**Transverse speed of sound and effective electron mass across crystals of space group Cmmm, calculated values**

Below are the transverse speed of sound and effective electron mass for 14 crystals of space group Cmmm. All values come from PBE calculations that I ran in VASP.

\begin{tabular}{lrr}
\hline
crystal & transverse speed of sound (km/s) & electron mass (mₑ) \\
\hline
TiSiO4 & 5.910 & 0.84 \\
NbAlO4 & 4.903 & 0.85 \\
TiGeO4 & 4.836 & 0.53 \\
Zr3GeO8 & 4.259 & 0.69 \\
VGaO4 & 4.258 & 0.71 \\
MnGeO4 & 4.188 & 0.44 \\
TaAlO4 & 4.117 & 0.84 \\
Hf2SiGeO8 & 3.997 & 0.39 \\
GeSnO4 & 3.948 & 0.16 \\
GeSn3O8 & 3.738 & 0.16 \\
YAlIn2N4 & 3.639 & 0.10 \\
BaSrHf2O6 & 3.531 & 0.48 \\
SnTeO4 & 3.222 & 0.42 \\
RbKSr2Cl6 & 1.921 & 0.45 \\
\hline
\end{tabular}

In general, a larger effective electron mass goes with a higher transverse speed of sound in this set, with some exceptions. An example against the trend: RbKSr2Cl6 has a larger effective electron mass than GeSnO4, 0.45 mₑ compared with 0.16 mₑ, and still a lower transverse speed of sound, 1.921 km/s compared with 3.948 km/s. A further counterexample is BaSrHf2O6 compared with Hf2SiGeO8. The effective electron mass of BaSrHf2O6 is larger (0.48 mₑ vs. 0.39 mₑ), while its transverse speed of sound of 3.531 km/s is lower than the 3.997 km/s I computed for Hf2SiGeO8. Taking only the 3 crystals that contain tin, I get a mean effective electron mass of 0.25 mₑ, compared with 0.57 mₑ for all other entries. The effective electron mass ranges from 0.10 mₑ for YAlIn2N4 to 0.85 mₑ for NbAlO4.